Calculated maximum atomic spin moment and maximum gap near the Fermi level of point defects in crystals that contain germanium

In this exercise we work with 7 point defects in crystals that contain germanium, whose maximum atomic spin moment and maximum gap near the Fermi level were computed at the PBE+D3(BJ) level in VASP 6.6.1. All geometries come from an earlier relaxation with PBE.

```json
[
  {"crystal": "La3CuGeSe7", "crystal structure": "P6_3", "defect": "Ge-on-Se antisite (site 1 of 3), cell of 24 atoms", "max. spin moment of an atom (μB)": 0.53, "max. gap near the Fermi level (eV)": 0.3},
  {"crystal": "Ge3N4", "crystal structure": "I-43d", "defect": "Ge vacancy, cell of 27 atoms", "max. spin moment of an atom (μB)": 0.48, "max. gap near the Fermi level (eV)": 0.7},
  {"crystal": "Si2Ge3SnN8", "crystal structure": "Pm", "defect": "Ge vacancy (site 1 of 3), cell of 27 atoms", "max. spin moment of an atom (μB)": 0.68, "max. gap near the Fermi level (eV)": 1.0},
  {"crystal": "Si5GeN8", "crystal structure": "Pm", "defect": "N vacancy (site 1 of 8), cell of 27 atoms", "max. spin moment of an atom (μB)": 0.21, "max. gap near the Fermi level (eV)": 1.4},
  {"crystal": "Ge2SiN4", "crystal structure": "P2_1/m", "defect": "C-doped, cell of 28 atoms", "max. spin moment of an atom (μB)": 0.37, "max. gap near the Fermi level (eV)": 1.7},
  {"crystal": "SiGeO4", "crystal structure": "C2", "defect": "4.17% N", "max. spin moment of an atom (μB)": 0.53, "max. gap near the Fermi level (eV)": 1.8},
  {"crystal": "Si3Ge3N8", "crystal structure": "Cc", "defect": "Si vacancy (site 1 of 3), cell of 27 atoms", "max. spin moment of an atom (μB)": 0.65, "max. gap near the Fermi level (eV)": 2.3}
]
```

Within this table, maximum gap near the Fermi level and maximum atomic spin moment show no clear relation. At the top of the range stands the Si vacancy in Si3Ge3N8, with a maximum gap near the Fermi level of 2.3 eV. At the bottom stands the Ge-on-Se antisite in La3CuGeSe7, with 0.3 eV.